The table below lists the elastic constant C11 and mean nearest-neighbour distance of 13 crystals that contain silicon, which I calculated with PET-OMat-S in UPET 0.3.1.

| crystal | structure | C11 (GPa) | mean nearest-neighbour distance (Å) |
|---|---|---|---|
| Si3P4 | P6_3/m | 113.70 | 2.251 |
| Si3Pb3N8 | P-6 | 163.58 | 1.865 |
| Co2IrSi6 | P-3m1 | 203.95 | 2.321 |
| MoSi2 | P6_222 | 381.40 | 2.560 |
| Co2RuSi6 | I4/mmm | 218.95 | 2.339 |
| Co3NiSi8 | Pm-3m | 218.07 | 2.317 |
| SiGe | wurtzite | 146.53 | 2.421 |
| HfSiN2 | P4/mmm | 336.94 | 2.238 |
| VSiC2 | P3m1 | 344.44 | 1.914 |
| CoPt2Si6 | I4/mmm | 206.45 | 2.417 |
| SiGe | R3 | 146.25 | 2.408 |
| Si6SnC | R3m | 167.06 | 2.165 |
| Si3Sn | P3m1 | 123.12 | 2.436 |

MoSi2 has the largest mean nearest-neighbour distance in the table, at 2.560 Å, while the smallest mean nearest-neighbour distance, 1.865 Å, belongs to Si3Pb3N8. I could not identify a clear trend linking the elastic constants C11 to the mean nearest-neighbour distances in this set.